### Calculated band gap and mean nearest-neighbour distance for films with (110) faces

The numbers below are calculated, not measured. They give band gap and mean nearest-neighbour distance for 12 films with (110) faces, from PBEsol runs in ABINIT 10.8.3.

```
crystal        crystal structure                     film  band gap (eV)  mean nearest-neighbour distance (Å)
Zn2SeO(110)                    –    8 Å, O at the surface           0.49                                 2.09
MgTe(110)                      –  12 Å, Te at the surface           0.53                                 2.83
Zn5Se3S2(110)                  –   10 Å, S at the surface           1.76                                 2.34
Zn2TeSe(110)                   –   8 Å, Te at the surface           1.64                                 2.43
Zn5Se3O2(110)                  –   10 Å, O at the surface           0.41                                 2.17
AlP(110)             zinc blende                    7.7 Å           1.29                                 2.33
Mg3Te2S(110)                   –   12 Å, S at the surface           0.56                                 2.68
GaP(110)             zinc blende                    9.6 Å           0.86                                 2.34
Mg3Te2Se(110)                  –  12 Å, Se at the surface           0.61                                 2.73
ZnSe(110)                      –   8 Å, Se at the surface           1.90                                 2.39
Zn2SeS(110)                    –    8 Å, S at the surface           1.91                                 2.32
Al(110)                      fcc                   17.0 Å           0.00                                 2.81
```

There is no clear trend between mean nearest-neighbour distance and band gap in these crystals. The mean nearest-neighbour distance is almost equal for GaP(110) (2.34 Å) and Zn2SeS(110) (2.32 Å). The band gap is not. It is 0.86 eV for GaP(110) and 1.91 eV for Zn2SeS(110).